This table gives the mean nearest-neighbour distance, formation energy and minimum direct gap of 8 crystals that contain sodium. The figures were calculated, using PBE+D4 within VASP. The mean atomic mass in the table is not a calculated result. It follows directly from the chemical formula.

\begin{tabular}{lrrrrr}
\hline
crystal & structure & mean atomic mass (u) & mean nearest-neighbour distance (Å) & formation energy (eV/atom) & minimum direct gap (eV) \\
\hline
NaAuO & Cmme & 78.7 & 2.0747 & -0.7213 & 1.7 \\
NaLi2Sb & Heusler & 39.7 & 2.9310 & -0.5547 & 1.8 \\
Na2S & antifluorite & 26.0 & 2.8180 & -1.1115 & 2.5 \\
Na6Te2ClO8F & Fm-3m & 32.0 & 2.0865 & -1.6187 & 2.8 \\
Na6Se2ClO8F & Fm-3m & 26.6 & 1.9825 & -1.6241 & 3.8 \\
NaBr & rock salt & 51.4 & 2.9712 & -1.7492 & 4.2 \\
Na6S2ClO8F & Fm-3m & 21.4 & 1.8611 & -2.0108 & 4.9 \\
NaHF2 & R-3m & 15.5 & 1.4420 & -2.2910 & 7.1 \\
\hline
\end{tabular}

There is a tendency, rather than a strict rule, for a larger minimum direct gap to accompany a lower formation energy. One case running against this is NaLi2Sb, whose minimum direct gap (1.8 eV) exceeds that of NaAuO (1.7 eV) while its formation energy (-0.5547 eV/atom) is higher than that of NaAuO (-0.7213 eV/atom). Of the crystals listed, NaLi2Sb has the highest formation energy (-0.5547 eV/atom) and NaHF2 the lowest (-2.2910 eV/atom). Averaged over the 4 crystals that contain fluorine, the formation energy is -1.8861 eV/atom. For the remaining crystals it is -1.0342 eV/atom.